# Calculated defect formation energy and gap between filled and empty levels of point defects in crystals that contain aluminium

The table below lists the defect formation energy and gap between filled and empty levels of 10 point defects in crystals that contain aluminium, as calculated with PBEsol in Quantum ESPRESSO 7.5.

\begin{tabular}{lrrrr}
\hline
crystal & crystal structure & defect & defect formation energy (eV) & gap between filled and empty levels (eV) \\
\hline
AlInP2 & P-4m2 & P vacancy (next to 4 In), −1\% biaxial strain in the (001) plane, cell of 31 atoms & 2.36 & 0.00 \\
AlGa3P4 & P-43m & P-on-Ga antisite, cell of 32 atoms & 2.65 & 0.17 \\
Al3Ga2In3N8 & P3m1 & Al-on-Ga antisite (site 2 of 2), cell of 48 atoms & -1.69 & 0.45 \\
Al2GaAsP2 & Imm2 & Al-on-Ga antisite, cell of 30 atoms & -0.30 & 1.33 \\
Al2SbAs & R3m & H interstitial, cell of 29 atoms & 0.94 & 0.00 \\
AlInCdO4 & R3m & In vacancy, cell of 27 atoms & 8.54 & 0.00 \\
YScAl2N4 & R-3m & Y-on-Al antisite, cell of 32 atoms & 0.40 & 0.28 \\
Al4In2As5N & P3m1 & As vacancy (site 2 of 5), cell of 35 atoms & 3.49 & 0.00 \\
AlIn5N6 & P3m1 & In vacancy (site 3 of 5), cell of 35 atoms & 6.33 & 0.04 \\
AlBN2 & R3m & B-on-Al antisite, cell of 52 atoms & -0.18 & 3.05 \\
\hline
\end{tabular}

For the 5 crystals that contain indium, the mean gap between filled and empty levels is 0.10 eV. For the remaining crystals it is 0.97 eV. Crystals with a higher defect formation energy mostly have a smaller gap between filled and empty levels. An exception is found in the In vacancy in AlIn5N6 and the P vacancy in AlInP2: the In vacancy in AlIn5N6 has the higher defect formation energy of the two (6.33 eV against 2.36 eV), yet its gap between filled and empty levels is larger than that of the P vacancy in AlInP2 (0.04 eV against 0.00 eV). Only neutral defects were considered, and the pure elements were taken as the source and sink of the exchanged atoms.